Elastic constant C44, elastic constant C11, density and elastic constant C33 of crystals that contain arsenic

The table below lists 17 crystals that contain arsenic. For each crystal it gives the elastic constant C44, elastic constant C11, density and elastic constant C33. All values were calculated with SevenNet-l3i5 in SevenNet.

<table>
<tr><th>crystal</th><th>structure</th><th>C44 (GPa)</th><th>C11 (GPa)</th><th>density (g/cm³)</th><th>C33 (GPa)</th></tr>
<tr><td>TaNb3Ge4Sb2As2</td><td>I4mm</td><td>70.61</td><td>279.62</td><td>8.6</td><td>221</td></tr>
<tr><td>AlNi5As</td><td>P4/mmm</td><td>80.03</td><td>236.00</td><td>7.6</td><td>214</td></tr>
<tr><td>YAsO4</td><td>I4_1/amd</td><td>56.17</td><td>212.97</td><td>4.6</td><td>296</td></tr>
<tr><td>EuPd2AsP</td><td>P4mm</td><td>25.21</td><td>159.37</td><td>8.4</td><td>147</td></tr>
<tr><td>NaBeAs</td><td>P6_3/mmc</td><td>11.02</td><td>131.50</td><td>3.1</td><td>49</td></tr>
<tr><td>BaPd2AsP</td><td>P4mm</td><td>16.53</td><td>122.28</td><td>6.8</td><td>86</td></tr>
<tr><td>Ga5As2P3</td><td>R3m</td><td>31.02</td><td>121.34</td><td>4.5</td><td>124</td></tr>
<tr><td>Al4GaAs5</td><td>R3m</td><td>27.07</td><td>109.76</td><td>3.9</td><td>117</td></tr>
<tr><td>AlGa4SbAs4</td><td>I-4m2</td><td>33.46</td><td>99.51</td><td>4.9</td><td>81</td></tr>
<tr><td>Al5GaAs5P</td><td>P3m1</td><td>21.97</td><td>96.90</td><td>4.6</td><td>149</td></tr>
<tr><td>GaInAs2</td><td>P-4m2</td><td>30.71</td><td>88.84</td><td>5.2</td><td>81</td></tr>
<tr><td>In3As2P</td><td>I-4m2</td><td>29.57</td><td>85.15</td><td>5.1</td><td>79</td></tr>
<tr><td>Al5Sb3As2</td><td>I-4m2</td><td>25.91</td><td>83.66</td><td>3.9</td><td>84</td></tr>
<tr><td>In6As5P</td><td>P3m1</td><td>20.69</td><td>82.65</td><td>5.2</td><td>88</td></tr>
<tr><td>InAs</td><td>wurtzite</td><td>19.69</td><td>80.41</td><td>5.3</td><td>81</td></tr>
<tr><td>CdSiAs2</td><td>I-42d</td><td>26.37</td><td>77.81</td><td>4.9</td><td>67</td></tr>
<tr><td>Ge3As4</td><td>P31c</td><td>9.08</td><td>47.56</td><td>4.9</td><td>58</td></tr>
</table>

Which crystal has the highest elastic constant C11? The answer is TaNb3Ge4Sb2As2, with 279.62 GPa. The lowest elastic constant C11 is found for Ge3As4, with 47.56 GPa. A pattern appears when we sort by elastic constant C33. As the elastic constant C33 becomes higher, the elastic constant C11 mostly becomes higher. Some crystals may break the pattern. Take In6As5P and NaBeAs as a counterexample. Their elastic constant C33 values are 88 GPa and 49 GPa. Their elastic constant C11 values are 82.65 GPa and 131.50 GPa. So In6As5P has the higher elastic constant C33, but its elastic constant C11 is lower.